Reading a table of lattice parameter c and density for crystals of space group I-4 that contain sulfur

Each row of the table is one of 14 crystals of space group I-4 that contain sulfur, and the columns give the lattice parameter c and density. These values were obtained by calculation with PBE in GPAW 26.7.0.

```
crystal       c (Å)  density (g/cm³)
MgAu2SnS4   11.5359            5.715
GaTlCu2S4   11.1017            5.187
In2CuAgS4   11.4547            4.686
Cu2ZnSnS4   10.9435            4.449
MnCu2SnS4   11.0377            4.286
LiIn2AgS4   11.3645            4.035
ScZnCdCuS4  11.3021            3.899
Ga2CdS4     10.4307            3.802
ZnGa2S4     10.5544            3.624
GaCuBS4     10.7192            3.596
MgZnGaCuS4  10.8718            3.555
Al2CdS4     10.2853            3.003
Li2CuS2     11.0953            2.759
Li2AlBS4     9.3220            2.114
```

For lattice parameter c, the table runs from 9.3220 Å for Li2AlBS4 up to 11.5359 Å for MgAu2SnS4. In this table, lattice parameter c and density tend to move in the same direction, with a larger lattice parameter c in most cases pairing with a higher density. The trend breaks for Li2CuS2 and Ga2CdS4: Li2CuS2 has a larger lattice parameter c (11.0953 Å, against 10.4307 Å for Ga2CdS4), but the density of Li2CuS2 is lower, at 2.759 g/cm³ against 3.802 g/cm³. ScZnCdCuS4 and Cu2ZnSnS4 break the trend as well: ScZnCdCuS4 has the larger lattice parameter c (11.3021 Å against 10.9435 Å), yet its density of 3.899 g/cm³ is lower than the 4.449 g/cm³ of Cu2ZnSnS4. It is common for PBE to give slightly larger volumes than measured. The densities are then slightly too low.